### Calculated values of volume per atom and density across crystals with the rock-salt structure that contain hydrogen

For 7 crystals with the rock-salt structure that contain hydrogen, we calculated the volume per atom and density with PBEsol, using VASP, and the results are collected in the table below. The mean atomic mass listed here is fixed by the formula and is therefore not an outcome of the calculations.

```
crystal  volume per atom (Å³)  density (g/cm³)  mean atomic mass (u)
HF                       5.08             3.27                    10
HCl                     11.07             2.73                    18
TiH                      8.89             4.57                    24
NiH                      6.18             8.02                    30
CsH                     30.76             3.62                    67
TmH                     14.06            10.04                    85
LuH                     13.09            11.16                    88
```

In general, the volume per atom is larger where the mean atomic mass is higher, although the trend is not strict. The trend does not hold for NiH and HCl. Although the mean atomic mass of NiH, 30 u, is higher than that of HCl, 18 u, its volume per atom is smaller, at 6.18 Å³ against 11.07 Å³. The values of the volume per atom span from 5.08 Å³, found for HF, to 30.76 Å³, found for CsH.